### Densities of states near the Fermi level of crystals of three elements

This table covers 9 crystals of three elements. It gives their densities of states near the Fermi level, calculated with optB88-vdW. The program was VASP. A relaxation with r2SCAN preceded these calculations. Mean atomic mass comes from the chemical formula alone, not from the calculations.

```
crystal   structure  DOS within 0.2 eV of the Fermi level (states/eV per atom)  mean atomic mass (u)
Si5GeC4        Imm2                                                        0.1                  26.1
MoSi3C4        P3m1                                                        0.2                  28.5
NbSiC2         P3m1                                                        0.2                  36.3
TiSiGe         Fdd2                                                        0.4                  49.5
Hf2SiGe        C2/m                                                        0.4                 114.4
Nb3W2Mo2       Fmm2                                                        0.7                 119.8
W2GeSn3          Cm                                                        0.3                 132.7
TaW6Mo         R-3m                                                        0.4                 172.5
LuYTl6       P4/mmm                                                        0.5                 186.3
```

In most cases a higher mean atomic mass goes with a higher density of states near the Fermi level. This is a tendency, not a law. An exception: W2GeSn3 has a higher mean atomic mass than TiSiGe (132.7 u against 49.5 u). Its density of states near the Fermi level is lower all the same (0.3 states/eV per atom against 0.4 states/eV per atom). Split the table. The 3 crystals that contain carbon average 0.2 states/eV per atom in density of states near the Fermi level. The others average 0.5 states/eV per atom.